**Calculated density of states near the Fermi level, maximum atomic spin moment and distance to the site's neighbours of point defects in crystals that contain manganese**

The table lists the density of states near the Fermi level, maximum atomic spin moment and distance to the site's neighbours of 15 point defects in crystals that contain manganese, calculated with PBEsol in the unnamed plane-wave code.

\begin{tabular}{lrrrrr}
\hline
crystal & crystal structure & defect & DOS within 0.4 eV of the Fermi level (states/eV per atom) & max. spin moment of an atom (μB) & mean distance to neighbours (Å) \\
\hline
MnTe & NiAs type & Cd-doped, cell of 36 atoms & 0.43 & 3.94 & 2.97 \\
MnPt5P & P4/mmm & Co-doped, cell of 28 atoms & 0.55 & 3.93 & 2.27 \\
MnPd & CsCl type & Li-doped, cell of 32 atoms & 0.65 & 3.85 & 2.64 \\
MnCuSb & I-4m2 & Cd-doped, cell of 24 atoms & 0.42 & 3.76 & 2.60 \\
MnRhSb & half-Heusler & Si-doped, cell of 24 atoms & 0.63 & 3.73 & 2.45 \\
MnFe2Ni5Pd4 & Pmm2 & 5\% Co & 0.83 & 3.43 & 2.55 \\
MnZnNi6 & P4/mmm & In-doped, cell of 32 atoms & 1.17 & 3.04 & 2.56 \\
MnCo2Si & Heusler & Ga-doped, cell of 32 atoms & 0.39 & 2.91 & 2.46 \\
MnAlCo2 & Heusler & Ir-doped, cell of 32 atoms & 0.67 & 2.63 & 2.51 \\
MnB2 & P6/mmm & Zn-doped, cell of 24 atoms & 0.30 & 2.41 & 2.28 \\
Mn2Fe2Co & I4mm & Pt-doped, cell of 25 atoms & 1.21 & 2.41 & 2.53 \\
MnAl & P4/mmm & 25\% Ga & 0.58 & 2.33 & 2.63 \\
MnNiP & P-62m & As-doped, cell of 27 atoms & 0.65 & 2.23 & 2.43 \\
MnAlFe2 & Heusler & Zn-doped, cell of 32 atoms & 0.89 & 2.13 & 2.47 \\
MnAlGe & P4/nmm & Sn-doped, cell of 24 atoms & 0.54 & 1.87 & 2.71 \\
\hline
\end{tabular}

The largest maximum atomic spin moment is found for Cd-doped MnTe, the smallest maximum atomic spin moment for Sn-doped MnAlGe. Maximum atomic spin moment and density of states near the Fermi level show no systematic correlation here. The 4 crystals that contain aluminium have a mean maximum atomic spin moment of 2.24 μB, against 3.24 μB for the remainder.